# Calculated band gaps for crystals that contain germanium

This table holds the calculated band gaps of 10 crystals that contain germanium. The calculations were done in Elk 10.4.9 at the WC level. All calculations start from structures relaxed beforehand with PBE. The mean atomic mass in the table is not a calculated result. It follows directly from the formula.

| crystal | structure | band gap (eV) | mean atomic mass (u) |
|---|---|---|---|
| GeO2 | P4_2/mnm | 1.13 | 35 |
| GeO2 | rutile | 1.12 | 35 |
| SiGe | Imm2 | 0.38 | 50 |
| SiGe | P-6m2 | 0.24 | 50 |
| Si3Ge5 | P-43m | 0.15 | 56 |
| Ge2SnPb3C2 | P3m1 | 0.00 | 114 |
| Pt2Ru2Si3Ge | Pm | 0.00 | 94 |
| Si2GeC | P-4m2 | 0.00 | 35 |
| NiPtRu2Si3Ge | Pm | 0.00 | 77 |
| Rh3Ge | Cu3Au type | 0.00 | 95 |

Among the entries, 6 crystals contain silicon. Their band gap averages 0.13 eV, and that of the other crystals 0.56 eV. Crystals with a larger band gap mostly have a lower mean atomic mass. Si3Ge5 and Si2GeC go against this tendency. With a band gap of 0.15 eV, Si3Ge5 is above Si2GeC (0.00 eV), while the mean atomic mass of Si3Ge5, 56 u, is higher than that of Si2GeC, 35 u.